Crystals of space group Cm that contain antimony: formation energy and mean nearest-neighbour distance

The table below lists the formation energy and mean nearest-neighbour distance of 9 crystals of space group Cm that contain antimony, all calculated with PET-OMAD-S in UPET.

```
crystal        formation energy (eV/atom)  mean nearest-neighbour distance (Å)
Al2Ga2SbAsP2                      −0.3282                                2.407
Ga3SbAsP                          −0.2551                                2.422
Al3SbAs2                          −0.2988                                2.492
Ga2In4Sb2AsP3                     −0.1602                                2.514
AlIn2BSb4                          0.1731                                2.516
Al2GaIn2Sb5                       −0.0942                                2.688
GaInSb2                           −0.0890                                2.694
Bi2Sb2P3I3                         0.0996                                2.705
AlIn4Sb5                          −0.0792                                2.758
```

The highest formation energy we found belongs to AlIn2BSb4, at 0.1731 eV/atom. The lowest belongs to Al2Ga2SbAsP2, at −0.3282 eV/atom. When we compare the mean nearest-neighbour distance with the formation energy, we see that a larger mean nearest-neighbour distance usually comes with a higher formation energy.

This does not hold for GaInSb2 and AlIn2BSb4, though: the mean nearest-neighbour distance of GaInSb2 is larger (2.694 Å compared with 2.516 Å), yet its formation energy is lower than that of AlIn2BSb4 (−0.0890 eV/atom compared with 0.1731 eV/atom). We split the table into the 4 crystals that contain arsenic and the others. The mean formation energy is −0.2606 eV/atom for the first group and 0.0021 eV/atom for the second. Ga2In4Sb2AsP3 and AlIn2BSb4 have nearly the same mean nearest-neighbour distance (2.514 Å and 2.516 Å), but their formation energies are clearly different (−0.1602 eV/atom and 0.1731 eV/atom).